Calculations with MACE-MPA-0 in MACE 0.3.16 provided the volume per atom and elastic constant C13 of the 12 crystals that contain gallium in the table.

\begin{tabular}{lrrr}
\hline
crystal & structure & volume per atom (Å³) & C13 (GPa) \\
\hline
Ga2Fe3Co3Ir2 & P4mm & 12.71 & 172 \\
Mn6GaInC2 & P4/mmm & 12.08 & 93 \\
Sc2AlGa2N5 & R-3m & 10.17 & 93 \\
GaInFe2O6 & P-3m1 & 11.72 & 85 \\
Mn3Ga2Co6Ge & P-3m1 & 11.82 & 80 \\
Th2GaH4 & I4/mcm & 13.42 & 60 \\
CaMn2Ga2 & I4/mmm & 18.59 & 59 \\
Y2GaInS6 & P-6m2 & 24.08 & 56 \\
Ga6AgPd & P4/mmm & 18.86 & 54 \\
Al4Ga3As3P4 & R3m & 21.87 & 48 \\
AlGa4InAs6 & P3m1 & 24.64 & 30 \\
GaCuO2 & P3m1 & 12.67 & 15 \\
\hline
\end{tabular}

In general, the elastic constant C13 is lower where the volume per atom is larger. Although the volume per atom of Y2GaInS6 (24.08 Å³) is larger than that of GaCuO2 (12.67 Å³), the elastic constant C13 of Y2GaInS6 (56 GPa) is higher than that of GaCuO2 (15 GPa). AlGa4InAs6 has the largest volume per atom of all entries, 24.64 Å³, while Sc2AlGa2N5 has the smallest volume per atom, 10.17 Å³. The volume per atom is almost equal for Ga2Fe3Co3Ir2 and GaCuO2, at 12.71 Å³ and 12.67 Å³. The elastic constant C13, in contrast, is 172 GPa for Ga2Fe3Co3Ir2 and 15 GPa for GaCuO2.